## Computed band gap, electron affinity and ionisation energy of films that contain aluminium

The band gap, electron affinity and ionisation energy of 9 films that contain aluminium were determined by PBE calculations in CP2K and are presented below. Structural relaxation preceded the present calculations and was carried out with PBEsol.

```
crystal,crystal structure,film,band gap (eV),electron affinity (eV),ionisation energy (eV)
ScAlN2(10-10),R-3m,4.4 Å,0.15,3.32,3.47
AlGaCu2O4(001),Pnnm,7.3 Å,0.86,3.75,4.61
AlGa2As3(010),Imm2,12.1 Å,0.90,4.17,5.06
Al2In2S5O(100),C2,9.1 Å,0.98,4.68,5.66
Al2GaInN4(11-20),P3m1,4.8 Å,1.12,4.22,5.34
Al2PN(11-20),R3m,6.9 Å,1.37,4.01,5.38
Al2GaInP4(11-20),R3m,7.9 Å,1.40,4.28,5.68
Al3In2AsP4(100),Imm2,8.0 Å,1.42,4.27,5.69
Sc2AlGa3N6(10-10),P31m,4.9 Å,1.52,2.71,4.22
```

The electron affinity ranges from 2.71 eV for Sc2AlGa3N6(10-10) to 4.68 eV for Al2In2S5O(100). A larger electron affinity is, for the most part, accompanied by a higher ionisation energy. One departure from the trend concerns Al2In2S5O(100) and Al3In2AsP4(100): the electron affinity of Al2In2S5O(100) is larger (4.68 eV versus 4.27 eV), yet its ionisation energy (5.66 eV) is lower than that of Al3In2AsP4(100) (5.69 eV). The mean electron affinity is 4.36 eV for the 4 crystals that contain indium and 3.59 eV for all others.